Volume per atom, transverse speed of sound and maximum zone-centre phonon frequency without LO shift of crystals that contain copper

UPET was used to calculate volume per atom, transverse speed of sound and maximum zone-centre phonon frequency without LO shift at the PET-OMat-S level for 15 crystals that contain copper, and the table reports the values obtained.

```
crystal             volume per atom (Å³)  transverse speed of sound (km/s)  max. phonon at Γ, no LO shift (cm⁻¹)
Ti3Cu (Pm-3n)                      15.55                             3.334                                 292.9
NbAlCuRh (P4mm)                    14.46                             3.116                                 309.1
CoCuRu2 (Pmm2)                     12.70                             2.993                                 256.7
Na2Cu2WO6 (C2/m)                   12.89                             2.709                                 747.7
TaCo3Cu2 (Cm)                      12.30                             2.401                                 270.6
TiNbCu2 (Pmmm)                     14.71                             2.302                                 255.8
Cu3Pt (Cu3Au type)                 12.84                             2.240                                 225.4
Al4Cu5Ir (C2/m)                    14.04                             2.006                                 369.1
AlCu7Ag8 (P3m1)                    15.18                             1.858                                 327.4
NiCuTe2 (R-3m)                     19.60                             1.771                                 181.4
YZnCu (Imm2)                       18.95                             1.754                                 193.6
Co2CuAg3 (P2/m)                    14.72                             1.734                                 211.4
CuBr (zinc blende)                 23.18                             1.556                                 123.3
NaGa2CuTe4 (I-42m)                 31.58                             1.540                                 205.4
La2CuAu (P4/mmm)                   25.88                             1.529                                 108.2
```

The largest value of volume per atom is found for NaGa2CuTe4, the smallest for TaCo3Cu2. The two values are 31.58 Å³ and 12.30 Å³. A higher transverse speed of sound is mostly accompanied by a smaller volume per atom. The tendency does not hold for Ti3Cu compared with Cu3Pt. Although the transverse speed of sound of Ti3Cu is higher (3.334 km/s against 2.240 km/s), its volume per atom, 15.55 Å³, is larger than the 12.84 Å³ of Cu3Pt. The comparison of NbAlCuRh with TaCo3Cu2 gives a further deviation. Although the transverse speed of sound of NbAlCuRh is higher (3.116 km/s against 2.401 km/s), the volume per atom of NbAlCuRh is larger (14.46 Å³ against 12.30 Å³). For the subset of 3 crystals that contain cobalt, the average volume per atom is 13.24 Å³. The complementary subset averages 18.24 Å³.